Below are 11 crystals that contain silver with their density and volume per atom. All values come from PBE calculations run in GPAW.

```
crystal      structure  density (g/cm³)  volume per atom (Å³)
Al6Co3AgRu2      P-3m1              6.8                13.142
AgGeF6             P-1              4.2                14.473
Ag3Pt             P2/m             12.5                17.210
CuAgAuSn         F-43m             11.1                18.158
Mg2AgAu         P4/mmm              8.1                18.224
Cd4CuAg7         P-3m1              9.1                19.313
Ag2Hg           P6/mmm             11.7                19.625
SrMgAgN          F-43m              4.9                19.659
AgAuHg2        Heusler             14.4                20.289
AgPb3            Fm-3m             10.7                28.433
SrAgBi        P6_3/mmc              7.2                30.966
```

AgAuHg2 has the highest density, at 14.4 g/cm³. AgGeF6 has the lowest, at 4.2 g/cm³. Knowing the volume per atom of a crystal in this table says little about its density. To get density, divide the mean atomic mass in u by the volume per atom in Å³ and multiply by 1.6605. The result is in g/cm³.